Log entry, point defects in crystals that contain nitrogen: maximum atomic spin moment and gap between filled and empty levels

The table below lists the maximum atomic spin moment and gap between filled and empty levels of 10 point defects in crystals that contain nitrogen, all calculated with PBE in the unnamed code.

```
crystal    crystal structure                                            defect  max. spin moment of an atom (μB)  gap between filled and empty levels (eV)
ScIn2N3               Cmc2_1                      Sc vacancy, cell of 23 atoms                             0.537                                     0.077
AlGa2B2N5               Imm2                         C-doped, cell of 50 atoms                             0.266                                     0.517
ScAlInN3                  Cc                        Zn-doped, cell of 36 atoms                             0.247                                     0.054
AlGaB4N6                  Cm                        Sn-doped, cell of 72 atoms                             0.190                                     0.164
InAlN2                 I-42d                      In vacancy, cell of 31 atoms                             0.169                                     0.000
MgZnSi2N4               P2_1  Si-on-N antisite (site 2 of 4), cell of 32 atoms                             0.145                                     0.172
Y3In2N5                 R-3m                        Pb-doped, cell of 30 atoms                             0.138                                     0.000
Si2GeN4                I-42d                       N vacancy, cell of 27 atoms                             0.092                                     0.000
Si5GeN8                  I-4                         B-doped, cell of 56 atoms                             0.059                                     0.000
AlN                        –                N vacancy, sheet, cell of 31 atoms                             0.018                                     0.000
```

The maximum atomic spin moment and the gap between filled and empty levels mostly rise together here, with a few crystals out of step. An exception to watch for is Zn-doped ScAlInN3. Its maximum atomic spin moment of 0.247 μB is above the 0.145 μB of the Si-on-N antisite in MgZnSi2N4, and still its gap between filled and empty levels (0.054 eV) is smaller than that of the Si-on-N antisite in MgZnSi2N4 (0.172 eV).